**Results for crystals that contain silicon: band gaps**

For 10 crystals that contain silicon, I calculated the band gaps with r2SCAN+D3(BJ), using VASP. The values are collected below. These values refer to structures relaxed beforehand with PBEsol. The mean atomic mass follows from the formula alone and was not calculated.

| crystal | structure | band gap (eV) | mean atomic mass (u) |
|---|---|---|---|
| SiGeSn2 | Pmm2 | 0.00 | 85 |
| SiGe2Pb | P3m1 | 0.00 | 95 |
| Si3Sb4 | P31c | 0.00 | 82 |
| CaTl2Si2 | P4mm | 0.00 | 101 |
| Si7C5 | P3m1 | 0.00 | 21 |
| Si3As4 | P31c | 0.46 | 55 |
| Si5PbC6 | P3m1 | 0.53 | 35 |
| Si2PbC3 | P3m1 | 0.66 | 50 |
| SiGe3O8 | R-3 | 2.27 | 31 |
| Si3N4 | P6_3/m | 4.94 | 20 |

On the whole, the band gap runs against the mean atomic mass: where the mean atomic mass is higher, the band gap is usually smaller. This does not hold for Si3As4 and Si7C5. Although the mean atomic mass of Si3As4 is higher (55 u compared with 21 u), its band gap is larger (0.46 eV compared with 0.00 eV).